### Calculated work function and mean nearest-neighbour distance for films with (110) faces that contain silicon

Below you will find 11 films with (110) faces that contain silicon. Their work function and mean nearest-neighbour distance were calculated with PBE, and the unnamed code was the program used.

```
crystal,crystal structure,film,work function (eV),mean nearest-neighbour distance (Å)
BaSrSi4(110),C222_1,13.3 Å,3.42,2.6558
Si2GeSn(110),P4/mmm,13.6 Å,4.39,2.6486
PtW3Si3Ge2(110),–,"14 Å, Pt at the surface",4.97,2.6149
Al3Ru5Si2(110),–,"11 Å, Si at the surface",4.76,2.5376
HfTiSi2Ge2(110),F222,6.5 Å,4.57,2.5271
Hf2TiSi6(110),–,"11 Å, Ti at the surface",3.55,2.5092
HfTiSi2(110),Pmc2_1,9.0 Å,3.37,2.5055
ZrTiSi4(110),F222,6.4 Å,3.97,2.5051
HfSi2(110),Cmcm,3.6 Å,3.29,2.4724
TiTaSi4(110),C2/m,3.4 Å,3.91,2.4459
CrCo2Si(110),Heusler,6.0 Å,4.70,2.3729
```

It is worth checking whether mean nearest-neighbour distance and work function are related. For these crystals, no clear link can be seen. Among these crystals, BaSrSi4(110) has the largest mean nearest-neighbour distance (2.6558 Å). The smallest value, 2.3729 Å, is found for CrCo2Si(110). Compare BaSrSi4(110) and Si2GeSn(110): their mean nearest-neighbour distance is nearly the same (2.6558 Å and 2.6486 Å), but their work function differs clearly (3.42 eV and 4.39 eV).